The table lists bulk modulus, effective hole mass, elastic constant C44 and Debye temperature for 7 crystals that contain palladium, calculated with PBEsol in VASP.

| crystal | structure | bulk modulus (GPa) | hole mass (mₑ) | C44 (GPa) | elastic Debye temperature (K) |
|---|---|---|---|---|---|
| TiPdGe | half-Heusler | 149.58 | 0.84 | 76.91 | 354 |
| Ti4PdPt3Sn4 | P-43m | 146.91 | 0.78 | 68.18 | 306 |
| TiPdSn | half-Heusler | 133.67 | 0.92 | 62.16 | 323 |
| ZrPdSn | half-Heusler | 132.42 | 0.58 | 68.61 | 328 |
| ZrTiPd2Sn2 | P-4m2 | 132.25 | 0.75 | 63.07 | 325 |
| ScPdP | half-Heusler | 131.02 | 0.24 | 62.73 | 354 |
| K4PdPt | R-3m | 14.68 | 1.55 | 8.16 | 141 |

Crystals with a higher bulk modulus mostly have a higher elastic constant C44 as well. Compare TiPdSn with ZrTiPd2Sn2: bulk modulus 133.67 GPa and 132.25 GPa, elastic constant C44 62.16 GPa and 63.07 GPa. Here the higher bulk modulus comes with the lower elastic constant C44. Of all entries, TiPdGe reaches the highest bulk modulus (149.58 GPa), while K4PdPt has the lowest (14.68 GPa).